For 8 crystals of space group Imma we calculated the lattice parameter a and lattice parameter b with vdW-DF-cx in SIESTA, and the results are in the table below.

| crystal | a (Å) | b (Å) |
|---|---|---|
| LaGaO3 | 5.50 | 7.78 |
| CrFe2O4 | 5.73 | 5.94 |
| ZnAlGaO4 | 5.81 | 5.89 |
| SrZrO3 | 5.82 | 8.18 |
| BaZrO3 | 5.94 | 8.40 |
| K2Li2SeS | 6.23 | 6.25 |
| KPbBi | 6.51 | 6.85 |
| WMoO6 | 7.52 | 7.52 |

There is no clear pattern linking the lattice parameter a to the lattice parameter b in this table. The lattice parameter a ranges from 5.50 Å for LaGaO3 up to 7.52 Å for WMoO6.